### Calculated surface energy, ionisation energy, minimum direct gap and electron affinity of films that contain silicon

Calculations with PBE in CP2K gave the surface energy, ionisation energy, minimum direct gap and electron affinity of 11 films that contain silicon, which are listed here.

| crystal | crystal structure | film | surface energy (J/m²) | ionisation energy (eV) | minimum direct gap (eV) | electron affinity (eV) |
|---|---|---|---|---|---|---|
| TiSiC2(11-20) | P3m1 | 8.1 Å | 1.9 | 4.3 | 1.0 | 3.289 |
| SiO2(110) | C222_1 | 13.1 Å | 1.8 | 6.6 | 2.0 | 4.594 |
| HfSiC2(11-20) | P3m1 | 6.6 Å | 1.6 | 3.8 | 1.1 | 2.774 |
| SiGeN2O(100) | P2_1 | 19.3 Å | 1.6 | 6.9 | 3.0 | 4.004 |
| SiGeO4(001) | P2_1 | 7.1 Å | 1.4 | 7.9 | 2.7 | 5.220 |
| Si5Ge2C(100) | I-4 | 10.5 Å | 1.3 | 4.8 | 0.4 | 4.389 |
| LaNbSi2O8(100) | I-4m2 | 3.5 Å | 0.7 | 6.7 | 1.1 | 5.584 |
| Si2GeC(010) | Cm | 3.4 Å | 0.7 | 5.0 | 1.1 | 4.140 |
| SiGe2Pb(11-20) | P3m1 | 8.3 Å | 0.6 | 4.5 | 0.6 | 4.199 |
| Si2Ge2SnC(010) | Cm | 3.7 Å | 0.6 | 4.7 | 1.0 | 3.940 |
| HfSiO4(110) | F-43m | 5.9 Å | 0.5 | 7.7 | 4.6 | 3.137 |

No consistent relation between the ionisation energy and the surface energy is apparent here. The highest surface energy in the table belongs to TiSiC2(11-20), at 1.9 J/m². The lowest surface energy belongs to HfSiO4(110), at 0.5 J/m².